## Fermi velocity and density of states near the Fermi level computed for a set of crystals that contain yttrium

Below are the calculated Fermi velocity and density of states near the Fermi level of 9 crystals that contain yttrium. The calculations used LDA as implemented in FLEUR MaX-R8.1. Structural relaxation was carried out in advance with PBEsol, and the values were calculated for those structures. The mean atomic mass is not a result of the calculations, but follows directly from the chemical formula.

\begin{tabular}{lrrrr}
\hline
crystal & structure & mean Fermi velocity (×10⁵ m/s) & DOS within 0.2 eV of the Fermi level (states/eV per atom) & mean atomic mass (u) \\
\hline
YAu2Sn & Heusler & 10.20 & 0.3 & 150 \\
YP2 & P6/mmm & 9.12 & 0.4 & 50 \\
YAl & CsCl type & 5.34 & 0.4 & 58 \\
YAu & CsCl type & 6.00 & 0.6 & 143 \\
YCdAg2 & Heusler & 5.22 & 0.7 & 104 \\
YPd2Sn & Heusler & 5.18 & 0.5 & 105 \\
YC2 & I4/mmm & 9.50 & 0.2 & 38 \\
YZnPb & half-Heusler & 5.59 & 0.6 & 120 \\
YS & rock salt & 9.17 & 0.4 & 60 \\
\hline
\end{tabular}

In most pairs of crystals, the one with the higher Fermi velocity has the lower density of states near the Fermi level. The tendency does not hold for YAu and YAl. Although the Fermi velocity of YAu is higher (6.00 ×10⁵ m/s compared with 5.34 ×10⁵ m/s), its density of states near the Fermi level of 0.6 states/eV per atom is higher than the 0.4 states/eV per atom of YAl. The density of states near the Fermi level ranges from 0.2 states/eV per atom for YC2 to 0.7 states/eV per atom for YCdAg2.